**Zinc vacancies in crystals that contain sulfur: maximum shift of a host atom and outward shift of the neighbours**

The table lists the maximum shift of a host atom and outward shift of the neighbours of 9 zinc vacancies in crystals that contain sulfur, calculated with Stillinger-Weber in LAMMPS.

```
crystal,crystal structure,defect,max. shift of a host atom (Å),mean outward shift of neighbours (Å)
Zn4Hg2SeS5,R3m,"Zn vacancy (site 1 of 4), cell of 35 atoms",0.61,-0.44
Zn5Te2S3,C2,"Zn vacancy (site 3 of 3), cell of 39 atoms",0.29,-0.08
ZnS,P6_3mc,"Zn vacancy (site 1 of 2), +1.6% biaxial strain in the (0001) plane, cell of 31 atoms",0.33,-0.32
Zn4CdS5,R3m,"Zn vacancy (site 1 of 4), cell of 29 atoms",0.34,-0.33
Zn7TeSe2S4,R3m,"Zn vacancy (site 4 of 7), cell of 41 atoms",0.28,-0.21
Zn3Se2S,P6_3mc,"Zn vacancy (next to 3 S and 1 Se), cell of 35 atoms",0.10,0.07
Zn7Te3Se2S2,Cm,"Zn vacancy (site 7 of 7), cell of 27 atoms",0.37,-0.23
Zn4CdSeS4,Imm2,"Zn vacancy (site 4 of 4), cell of 29 atoms",0.34,-0.33
Zn5Cd2Se2S5,R3m,"Zn vacancy (site 1 of 5), cell of 41 atoms",0.34,-0.33
```

- At 0.07 Å, the outward shift of the neighbours of the Zn vacancy in Zn3Se2S is the largest in the table. At -0.44 Å, that of the Zn vacancy in Zn4Hg2SeS5 is the smallest.
- Outward shift of the neighbours and maximum shift of a host atom mostly change in opposite directions, with larger outward shifts of the neighbours going along with smaller maximum shifts of a host atom.
- The Zn vacancy in Zn7Te3Se2S2 and the Zn vacancy in Zn4CdS5 go against this. The Zn vacancy in Zn7Te3Se2S2 has the larger outward shift of the neighbours (-0.23 Å against -0.33 Å), yet its maximum shift of a host atom, 0.37 Å, is larger than that of the Zn vacancy in Zn4CdS5, 0.34 Å.